All 8 point defects in crystals that contain oxygen in the table were calculated in the unnamed code with r2SCAN, and the density of states near the Fermi level and change in volume per atom given are the resulting values.

```
crystal,crystal structure,defect,DOS within 0.4 eV of the Fermi level (states/eV per atom),change in volume (%)
Sc6In2O,Fm-3m,"Si-doped, cell of 36 atoms",1.01,-1.5
LiTi2O4,spinel,12.5% Cl,0.48,7.4
VO2,rutile,6.25% F,0.36,1.8
OsO3,ReO3 type,"N-doped, cell of 32 atoms",0.34,0.1
CaCu2O3,Pmmn,"Ga-doped, cell of 48 atoms",0.29,-0.5
ReO3,P6_322,"V-doped, +1.5% biaxial strain in the (0001) plane, cell of 24 atoms",0.26,-0.4
RuWO5,Amm2,"10% N, +0.75% biaxial strain in the (100) plane",0.26,-0.6
Ba2TiNbO6,P4/mmm,"P-doped, cell of 30 atoms",0.19,4.3
```

The change in volume per atom is largest for LiTi2O4 with 12.5% Cl and smallest for Si-doped Sc6In2O, at 7.4 % and -1.5 % respectively. The table shows no clear relationship between the change in volume per atom and the density of states near the Fermi level.